## Band gap and effective electron mass of crystals of three elements

The table summarizes the band gap and effective electron mass computed for 9 crystals of three elements, using the PBE method as implemented in CP2K 2026.2. The values of the mean atomic mass are derived from the composition alone and are not results of the calculations.

| crystal | structure | mean atomic mass (u) | band gap (eV) | electron mass (mₑ) |
|---|---|---|---|---|
| GeSn3O8 | P2 | 46.40 | 0.612 | 0.13 |
| GeSn3O8 | P2/m | 46.40 | 0.429 | 0.14 |
| SiGeO4 | Pnc2 | 27.45 | 2.758 | 0.30 |
| Na3BrO | Pm-3m | 32.97 | 1.833 | 0.30 |
| Cu2PbO2 | I4_1/amd | 73.26 | 0.674 | 0.36 |
| Sc2Ge2O7 | C2/c | 31.56 | 4.176 | 0.60 |
| ZrHfO4 | P2/c | 55.62 | 4.205 | 0.64 |
| NbGaO4 | Pmc2_1 | 37.77 | 2.532 | 0.94 |
| HfS2O6 | Pa-3 | 37.62 | 3.893 | 1.06 |

As a general tendency, crystals whose effective electron mass is larger also have a larger band gap. This tendency is not followed by NbGaO4 and Sc2Ge2O7. Although the effective electron mass of NbGaO4 is larger (0.94 mₑ against 0.60 mₑ), its band gap of 2.532 eV is smaller than the 4.176 eV of Sc2Ge2O7. For the 4 crystals that contain germanium, the effective electron mass averages 0.29 mₑ, against 0.66 mₑ for all other entries.